For this exercise we calculated the mean nearest-neighbour distance and density of 14 crystals of space group P4mm that contain germanium with PBE, using CP2K 2026.2, and collected the results in the table. The mean atomic mass in the table is not a result of the calculations. It follows from the formula alone. It is common for PBE to give slightly larger volumes than measured, and correspondingly slightly low densities.

| crystal | mean nearest-neighbour distance (Å) | mean atomic mass (u) | density (g/cm³) |
|---|---|---|---|
| CoNiSi2Ge2 | 2.3787 | 53.2 | 6.172 |
| CaSc2Ge2 | 2.7177 | 55.0 | 2.997 |
| Zr2Ge2SO | 2.5251 | 62.6 | 6.339 |
| Zr2Ge2SeO | 2.5853 | 70.4 | 6.657 |
| Ni3PtSi2Ge2 | 2.3860 | 71.6 | 8.820 |
| TiMoGe2 | 2.6909 | 72.3 | 7.525 |
| WMoSi3Ge | 2.6162 | 72.8 | 8.568 |
| Pd2SiGe | 2.5312 | 78.4 | 8.381 |
| Zr2Ge2TeO | 2.6478 | 78.6 | 6.821 |
| W2Si3Ge | 2.6094 | 87.4 | 10.306 |
| TiTaGe2 | 2.6592 | 93.5 | 9.171 |
| TiWGe2 | 2.6938 | 94.2 | 9.812 |
| Nb2Ge2BiSb | 2.8072 | 110.3 | 8.969 |
| PdPtGe2 | 2.5682 | 111.7 | 11.260 |

Compare the density with the mean atomic mass: where one is higher, the other is usually higher too. Compare Ni3PtSi2Ge2 with Zr2Ge2TeO. Although Ni3PtSi2Ge2 has the higher density of the two (8.820 g/cm³ against 6.821 g/cm³), its mean atomic mass of 71.6 u is lower than the 78.6 u of Zr2Ge2TeO. The lower density of Zr2Ge2TeO comes from how much space its atoms occupy. Its volume per atom is 19.12 Å³, compared with 13.48 Å³ for Ni3PtSi2Ge2, and this outweighs its heavier atoms. Because density is mean atomic mass over volume per atom, nothing more is needed to explain the result. A clean trend appears in Zr2Ge2SO 6.339 g/cm³, Zr2Ge2SeO 6.657 g/cm³, Zr2Ge2TeO 6.821 g/cm³: with each step down the group, the density rises.